Point defects in crystals that contain titanium: defect formation energy and density of states near the Fermi level

The rows hold 12 point defects in crystals that contain titanium. Their defect formation energy and density of states near the Fermi level are calculated values, obtained with PBEsol in Quantum ESPRESSO.

```
crystal	crystal structure	defect	defect formation energy (eV)	DOS within 0.4 eV of the Fermi level (states/eV per atom)
ZrTi3Si8	Amm2	Ti vacancy (site 1 of 2), cell of 35 atoms	3.125	0.27
Ba2TiNbO6	P4/mmm	O vacancy (next to 2 Nb), cell of 29 atoms	6.548	0.32
LiTiO2	R-3m	Li vacancy, cell of 27 atoms	1.565	0.41
Ti	P6/mmm	O interstitial, cell of 37 atoms	-5.874	1.06
ZrHfTiN3	P2/m	Ti vacancy (site 1 of 2), cell of 23 atoms	3.742	0.30
TiNbC2	P4/mmm	Nb vacancy, cell of 31 atoms	6.959	0.30
TiCrC2	R-3m	Ti-on-Cr antisite, cell of 28 atoms	-1.683	0.50
Ti2SnBrN3	P4/mmm	N vacancy (6-fold site), cell of 27 atoms	0.835	0.46
Ti4CN3	Cmmm	Ti vacancy (next to 1 C and 5 N), cell of 31 atoms	4.626	0.30
Ti3TaAl8	Cm	N interstitial, cell of 25 atoms	-1.290	0.47
Ti3AlN4	P3m1	Li interstitial, cell of 33 atoms	1.190	0.50
TiN	I4/mmm	Ti vacancy, +0.75% biaxial strain in the (001) plane, cell of 53 atoms	3.655	0.37
```

The Nb vacancy in TiNbC2 has the highest defect formation energy in the table, 6.959 eV. The O interstitial in Ti has the lowest defect formation energy, -5.874 eV. Density of states near the Fermi level and defect formation energy run in opposite directions, as a rule. A higher density of states near the Fermi level mostly comes with a lower defect formation energy. Exceptions exist. Take the O vacancy in Ba2TiNbO6: its density of states near the Fermi level, 0.32 states/eV per atom, is higher than that of the Ti vacancy in ZrTi3Si8, 0.27 states/eV per atom. Yet its defect formation energy, 6.548 eV, is higher than that of the Ti vacancy in ZrTi3Si8, 3.125 eV. Defects are treated as neutral. Atoms are exchanged with the pure elements, and the energies refer to that.